## Data on distance to the site's neighbours and maximum gap near the Fermi level for point defects in crystals that contain sulfur

This table contains calculated distance to the site's neighbours and maximum gap near the Fermi level for 8 point defects in crystals that contain sulfur. Method: N12. Program: VASP.

| crystal | crystal structure | defect | mean distance to neighbours (Å) | max. gap near the Fermi level (eV) |
|---|---|---|---|---|
| CdS | zinc blende | Pb-doped, cell of 32 atoms | 2.782 | 1.147 |
| ZnCd5Se2S4 | Cm | Cl-doped, cell of 24 atoms | 2.751 | 1.056 |
| AlCu2BS4 | I-4 | Sn-doped, cell of 32 atoms | 2.528 | 0.917 |
| Cu2HgGeS4 | I-42m | Ag-doped, cell of 32 atoms | 2.496 | 0.525 |
| Ag3PS4 | Pmn2_1 | Te-doped, cell of 32 atoms | 2.432 | 1.115 |
| SnS2 | Fd-3m | Ru-doped, cell of 24 atoms | 2.359 | 0.905 |
| CuInS2 | P-4m2 | P-doped, cell of 32 atoms | 2.339 | 0.418 |
| Cu2GeSe2S | Cmc2_1 | P-doped, cell of 36 atoms | 2.261 | 0.275 |

P-doped Cu2GeSe2S has the smallest maximum gap near the Fermi level in the table, at 0.275 eV. The largest maximum gap near the Fermi level, 1.147 eV, is found for Pb-doped CdS. A larger distance to the site's neighbours mostly goes with a larger maximum gap near the Fermi level in this set. The tendency does not hold in every case. Compare Sn-doped AlCu2BS4 and Te-doped Ag3PS4: the former has the larger distance to the site's neighbours (2.528 Å against 2.432 Å), but its maximum gap near the Fermi level is smaller (0.917 eV against 1.115 eV). For Ru-doped SnS2 and P-doped CuInS2, the distance to the site's neighbours is 2.359 Å and 2.339 Å respectively, nearly the same, whereas the maximum gap near the Fermi level is 0.905 eV and 0.418 eV.